# Results for crystals of space group P4/nmm: density and volume per atom

The following values are calculated, not measured: density and volume per atom for 9 crystals of space group P4/nmm, obtained with PET-MAD-S 1.6 in UPET. The mean atomic mass requires no calculation beyond the formula itself.

```
crystal	density (g/cm³)	mean atomic mass (u)	volume per atom (Å³)
TaMo	13.656	138.4	16.834
LiMgAs	3.374	35.4	17.417
TiTa	10.752	114.4	17.669
MoO3	4.205	36.0	14.211
ZnAu	13.331	131.2	16.339
InAu	11.844	155.9	21.857
CuHgAs	10.169	113.0	18.455
ZrBrCl	4.986	68.9	22.933
TaAg	13.627	144.4	17.597
```

Within this table, knowing the volume per atom of a crystal tells one little about its mean atomic mass. Of the crystals listed, ZrBrCl has the largest volume per atom, at 22.933 Å³, while MoO3 has the smallest, at 14.211 Å³. For LiMgAs the volume per atom is 17.417 Å³, and for TiTa it is 17.669 Å³, so the two are close. Their mean atomic masses, however, are 35.4 u and 114.4 u.